For 6 crystals that contain titanium, the mean nearest-neighbour distance and degree of spin polarisation near the Fermi level were calculated with BEEF-vdW in VASP, and the results are collected below. Only the mean atomic mass is not a calculated result. It is obtained from the formula.

| crystal | mean nearest-neighbour distance (Å) | degree of spin polarisation (%) | mean atomic mass (u) |
|---|---|---|---|
| Ti3Cu4 (I4/mmm) | 2.6134 | 3 | 56.8 |
| Ti2FeCoSb2 (R3m) | 2.5611 | 61 | 75.7 |
| TiCu3 (Cu3Au type) | 2.6944 | 37 | 59.6 |
| Ti3Co4 (I4/mmm) | 2.5422 | 42 | 54.2 |
| Ti2MnCoSb2 (R3m) | 2.5654 | 67 | 75.5 |
| TiAlCu (Imma) | 2.6286 | 9 | 46.1 |

The highest degree of spin polarisation near the Fermi level belongs to Ti2MnCoSb2 (67 %) and the lowest to Ti3Cu4 (3 %). The mean atomic mass and the degree of spin polarisation near the Fermi level largely go together: a higher mean atomic mass usually comes with a higher degree of spin polarisation near the Fermi level.

Ti3Cu4 and Ti3Co4 provide a counterexample. The mean atomic mass of Ti3Cu4 is higher (56.8 u against 54.2 u), but the degree of spin polarisation near the Fermi level of Ti3Cu4 is lower (3 % against 42 %). If we separate the 3 crystals that contain copper from the rest, their mean degree of spin polarisation near the Fermi level is 16 %, compared with 57 % for the rest.